Change in volume per atom and distance to the site's neighbours across a set of point defects in crystals that contain sulfur

The table gives calculated values of the change in volume per atom and distance to the site's neighbours for 8 point defects in crystals that contain sulfur. The calculations were done in MACE with MACE-MPA-0+D3(BJ).

```
crystal,crystal structure,defect,change in volume (%),mean distance to neighbours (Å)
Cu2ZnSnS4,I-42m,"Ga-doped, cell of 32 atoms",-1.557,2.3047
WMoSe2S2,P3m1,"Fe-doped, cell of 24 atoms",-0.250,2.3559
WMoTeS3,P3m1,8.33% Cl,1.172,2.4779
W2SeS3,P-6m2,25% Cl,0.240,2.5354
Mo4Se7S,P3m1,"As-doped, cell of 36 atoms",-0.402,2.5395
Ga2In2Se3S,P3m1,25% Cd,1.459,2.6151
Rb3InS3,C2/m,"Pb-doped, cell of 28 atoms",2.461,2.7031
Mg7SeS6,Imm2,8.33% Sb,3.293,2.7282
```

On the whole, the distance to the site's neighbours tends to be larger where the change in volume per atom is larger. WMoTeS3 with 8.33% Cl departs from this tendency: its change in volume per atom is larger than that of As-doped Mo4Se7S (1.172 % against -0.402 %), yet its distance to the site's neighbours is smaller (2.4779 Å against 2.5395 Å).